For 8 crystals of space group C222, we calculated the volume per atom, formation energy and density of states near the Fermi level. The calculations used PBEsol and were carried out in VASP.

```
crystal	volume per atom (Å³)	formation energy (eV/atom)	DOS within 0.2 eV of the Fermi level (states/eV per atom)
Ti2WGe6	15.2	-0.37	0.3
SiGeSn2	21.8	0.19	0.4
In8CdPt	24.6	-0.10	0.4
Sn5Pb3	28.5	0.03	0.5
Ti3Al4Ni2	14.7	-0.20	0.9
NiCu2Ru3Mo2	13.0	0.14	1.0
Ti2TaCo6	12.0	-0.18	1.2
Co2NiCu2Ru3	11.8	0.22	1.4
```

The density of states near the Fermi level is highest for Co2NiCu2Ru3 (1.4 states/eV per atom) and lowest for Ti2WGe6 (0.3 states/eV per atom). As a rule, the volume per atom is smaller where the density of states near the Fermi level is higher. Sn5Pb3 and Ti2WGe6 go against this tendency. Sn5Pb3 has the higher density of states near the Fermi level, 0.5 states/eV per atom against 0.3 states/eV per atom. Yet its volume per atom is larger, 28.5 Å³ against 15.2 Å³. On average, the density of states near the Fermi level is 1.1 states/eV per atom for the 3 crystals that contain nickel. For the rest, it is 0.6 states/eV per atom.